Density, volume per atom and formation energy for crystals that contain phosphorus

The table lists density, volume per atom and formation energy for 16 crystals that contain phosphorus, calculated with PBEsol in the unnamed plane-wave code. The column of mean atomic mass follows directly from each formula.

```
crystal,mean atomic mass (u),density (g/cm³),volume per atom (Å³),formation energy (eV/atom)
LiMg2P2 (I4/mmm),23.50,2.021,19.3,-0.3800
Al2PN (Pmn2_1),24.74,2.819,14.6,-0.7700
Ca2PN3 (Cmce),25.53,3.427,12.4,-1.2579
YPO4 (I4_1/amd),30.65,4.286,11.9,-3.1248
Al5As2PN2 (R3m),34.37,3.376,16.9,-0.4940
Al2Ga4PN5 (C2),36.16,4.847,12.4,-0.6382
Al2GaIn2B3P8 (Pm),39.60,3.708,17.7,-0.1373
ScAl2Ga3P6 (P3m1),41.16,3.245,21.1,-0.5184
Na4Fe4As3P (Pmm2),47.59,4.721,16.7,-0.3600
Sr2CaMgCu4P4 (C2/m),51.48,4.696,18.2,-0.7567
Al2SbP (P-4m2),51.67,3.505,24.5,-0.2817
CrAsP (C2/m),52.63,6.532,13.4,-0.3951
Al6Sb3AsP2 (P31m),55.34,3.683,25.0,-0.2561
MoP (P4/nmm),63.46,7.778,13.5,-0.5969
LuNi4P2 (P4_2/mnm),67.38,9.173,12.2,-0.9083
YAlPt2P (P4/nmm),107.40,10.182,17.5,-1.0379
```

In most cases, the larger the volume per atom, the higher the formation energy. Against the tendency: volume per atom 18.2 Å³ for Sr2CaMgCu4P4 and 13.4 Å³ for CrAsP, formation energy -0.7567 eV/atom and -0.3951 eV/atom. The formation energy of Sr2CaMgCu4P4 is thus lower despite its larger volume per atom.

Compared with Na4Fe4As3P, ScAl2Ga3P6 too has the larger volume per atom (21.1 Å³ against 16.7 Å³) but a formation energy that is lower (-0.5184 eV/atom against -0.3600 eV/atom). Volume per atom: maximum 25.0 Å³ (Al6Sb3AsP2), minimum 11.9 Å³ (YPO4).

Synthesizability is not addressed here. Some of the crystals are known only on paper.